Calculated formation energy, volume per atom and density of crystals of space group P4mm

The following table presents calculated values of the formation energy, volume per atom and density for 14 crystals of space group P4mm. The calculations were performed in VASP with r2SCAN+rVV10. The mean atomic mass listed in the table is not a result of the calculations but follows directly from the chemical formula.

```
crystal    mean atomic mass (u)  formation energy (eV/atom)  volume per atom (Å³)  density (g/cm³)
GeSnTe2                  111.63                      0.0954                 30.56             6.07
GeSnSe2                   87.32                     -0.1335                 26.02             5.57
CdCuPb2O4                 81.79                     -1.0390                 15.69             8.66
ZnCdPbO3                  72.16                     -1.1075                 15.78             7.59
ZnSn3O4                   60.69                     -1.3759                 17.02             5.92
MgCdPb2O4                 76.89                     -1.5342                 15.94             8.01
BiFeO3                    62.56                     -1.5520                 12.94             8.03
MgSn5O6                   59.49                     -1.6192                 17.30             5.71
LiGaO2                    27.17                     -1.7480                 12.91             3.49
SrSnBr2O2                 66.36                     -1.9168                 20.50             5.37
MgGeO3                    28.99                     -2.1264                 11.21             4.29
NaTiO3                    23.77                     -2.4198                 12.79             3.09
PbTiO3                    60.61                     -2.6440                 12.53             8.03
MgTiO3                    24.03                     -3.0452                 12.20             3.27
```

In most cases, a higher formation energy is accompanied by a larger volume per atom. The tendency does not hold for CdCuPb2O4 and SrSnBr2O2. The formation energy is -1.0390 eV/atom for CdCuPb2O4 and -1.9168 eV/atom for SrSnBr2O2, but the volume per atom of CdCuPb2O4, 15.69 Å³, is smaller than the 20.50 Å³ of SrSnBr2O2.

A further exception is found for ZnCdPbO3 and MgSn5O6. Although ZnCdPbO3 has the higher formation energy (-1.1075 eV/atom against -1.6192 eV/atom), its volume per atom of 15.78 Å³ is smaller than that of MgSn5O6, which is 17.30 Å³. Among these crystals, the volume per atom is largest for GeSnTe2 (30.56 Å³) and smallest for MgGeO3 (11.21 Å³). Separating the 5 crystals that contain tin from the remainder gives mean values of the volume per atom of 22.28 Å³ and 13.55 Å³, respectively.